The following table gives calculated values for the gap between filled and empty levels and outward shift of the neighbours of 7 point defects in crystals that contain silicon. The calculations were carried out in VASP with r2SCAN.

```
crystal    crystal structure                                                       defect  gap between filled and empty levels (eV)  mean outward shift of neighbours (Å)
Si3Sn                  P-4m2                  Si vacancy (next to 4 Si), cell of 31 atoms                                     0.000                                  -0.3
Si10GeSn                  Cm                   Si vacancy (site 2 of 6), cell of 35 atoms                                     0.000                                  -0.2
Si3GeO8                 Cmmm            Ge-on-Si antisite (site 2 of 2), cell of 24 atoms                                     4.733                                   0.1
Si5Ge4Sn3               P3m1            Si-on-Ge antisite (site 2 of 4), cell of 36 atoms                                     0.000                                   0.0
Si7Ge                     Cm            Ge-on-Si antisite (site 7 of 7), cell of 32 atoms                                     0.531                                   0.0
Si7Sn                  P-43m           Sn-on-Si antisite (next to 4 Si), cell of 32 atoms                                     0.371                                   0.2
Si5Sn3                 P-43m  Sn-on-Si antisite (next to 1 Si and 3 Sn), cell of 32 atoms                                     0.632                                   0.2
```

The table suggests a connection between outward shift of the neighbours and gap between filled and empty levels. Crystals with a larger outward shift of the neighbours usually show a larger gap between filled and empty levels as well. The tendency does not hold for every pair. Compare the Sn-on-Si antisite in Si7Sn and the Ge-on-Si antisite in Si3GeO8: the Sn-on-Si antisite in Si7Sn has the larger outward shift of the neighbours (0.2 Å against 0.1 Å), while its gap between filled and empty levels is smaller (0.371 eV against 4.733 eV).